Listed here are density, mean nearest-neighbour distance and band gap for 15 crystals that contain selenium. The values were obtained from calculations with LDA in VASP.

```
crystal	structure	density (g/cm³)	mean nearest-neighbour distance (Å)	band gap (eV)
BeCd2Se3	Cc	5.655	2.341	1.25
Al2SeS	P3m1	3.055	2.368	1.17
Zn2CdSe3	P3m1	5.658	2.443	0.71
SnSeS	P-3m1	5.482	2.622	0.58
MgCd3Te2Se2	P3m1	5.367	2.662	0.43
BaSe2	C2/c	5.305	2.699	0.40
FeSe2	Pnnm	7.584	2.313	0.28
Zn2Cd2Te3Se	R3m	5.905	2.608	0.19
Cu2SeS	P3m1	5.745	2.245	0.00
Ce2ZrSe6	P-3m1	6.412	2.793	0.00
TaWSe2S2	P-6m2	8.549	2.483	0.00
Ta4Se7S	P3m1	8.944	2.552	0.00
MoSnSeS3	P3m1	5.499	2.510	0.00
YSe	rock salt	6.188	2.824	0.00
Ge2Sn2Se3S	R-3m	5.982	2.803	0.00
```

Where the density is higher, the band gap is usually smaller. An exception is seen for FeSe2 and Cu2SeS: FeSe2 has the higher density of the two (7.584 g/cm³ against 5.745 g/cm³), yet its band gap is larger (0.28 eV against 0.00 eV).